Bulk modulus, Debye temperature, volume per atom and shear modulus of crystals that contain niobium

Here are 6 crystals that contain niobium. The bulk modulus, Debye temperature, volume per atom and shear modulus in each row come from PBE calculations run in VASP 6.6.1.

```
crystal,structure,bulk modulus (GPa),elastic Debye temperature (K),volume per atom (Å³),shear modulus (GPa)
NbB2,P6/mmm,288,859.35,9.4,206
Nb3MoN4,Pm-3m,314,549.04,10.6,110
KNbO3,Amm2,101,443.90,13.4,45
NbMo2,I4/mmm,230,418.77,16.5,98
Nb2MnCoSb2,R3m,160,384.69,17.8,77
Ba2LaNbO6,Fm-3m,123,355.13,16.7,44
```

The volume per atom ranges from 9.4 Å³ for NbB2 up to 17.8 Å³ for Nb2MnCoSb2. Crystals with a larger volume per atom mostly have a lower Debye temperature. Ba2LaNbO6 and Nb2MnCoSb2 are one counterexample. The volume per atom of Nb2MnCoSb2 (17.8 Å³) is larger than that of Ba2LaNbO6 (16.7 Å³), but the Debye temperature of Nb2MnCoSb2 (384.69 K) is higher than that of Ba2LaNbO6 (355.13 K).

Since PBE usually overestimates volumes slightly, the densities it gives are usually slightly too low.